For 9 single layers that contain selenium, the table gives the electron affinity and ionisation energy calculated with TPSS in VASP. The crystal structures had been relaxed with PBE before these calculations.

| crystal | electron affinity (eV) | ionisation energy (eV) |
|---|---|---|
| Hf2SeS3 | 5.130 | 6.13 |
| Zr2Hf2Se3S5 | 5.228 | 6.08 |
| HfSeS | 5.151 | 5.89 |
| GaSe | 3.913 | 5.88 |
| HfSe2 | 4.969 | 5.66 |
| BiSbTe2Se | 4.521 | 5.26 |
| InSbTe2Se | 4.893 | 5.07 |
| AlInCdSe4 | 4.413 | 5.04 |
| SbAsTe2Se | 4.330 | 4.67 |

In most cases, the crystals whose electron affinity is larger also have a higher ionisation energy. Compared with GaSe, InSbTe2Se has the larger electron affinity (4.893 eV against 3.913 eV), yet its ionisation energy, at 5.07 eV against 5.88 eV, is lower. A mean ionisation energy of 5.00 eV is found for the 3 crystals that contain tellurium, against 5.78 eV for the others. Ionisation energy ranges from 4.67 eV for SbAsTe2Se to 6.13 eV for Hf2SeS3.